Overview of effective electron mass and effective hole mass in crystals of three elements

The values below are effective electron mass and effective hole mass of 7 crystals of three elements, computed with GLLB-SC as implemented in GPAW. Before these calculations, all structures had been relaxed with HSE06.

```
crystal,electron mass (mₑ),hole mass (mₑ)
VInO4 (I4_1/a),1.245,2.04
Si3Sn3N8 (Imm2),0.262,0.85
Ga2SiSe (I-42d),0.198,0.22
TaNbO5 (Cm),0.952,1.35
CdSiAs2 (I-42d),0.073,0.16
B4SbP3 (I-42m),0.311,0.28
CdSiSb2 (I-42d),0.038,0.08
```

The largest effective hole mass in the table belongs to VInO4 (2.04 mₑ), the smallest to CdSiSb2 (0.08 mₑ). The effective electron mass generally follows the effective hole mass: a larger effective hole mass mostly comes with a larger effective electron mass. Against this tendency, Si3Sn3N8 combines a larger effective hole mass than B4SbP3 (0.85 mₑ against 0.28 mₑ) with an effective electron mass that is smaller (0.262 mₑ against 0.311 mₑ). Averaged over the 4 crystals that contain silicon, the effective hole mass is 0.33 mₑ, compared with 1.22 mₑ for the rest.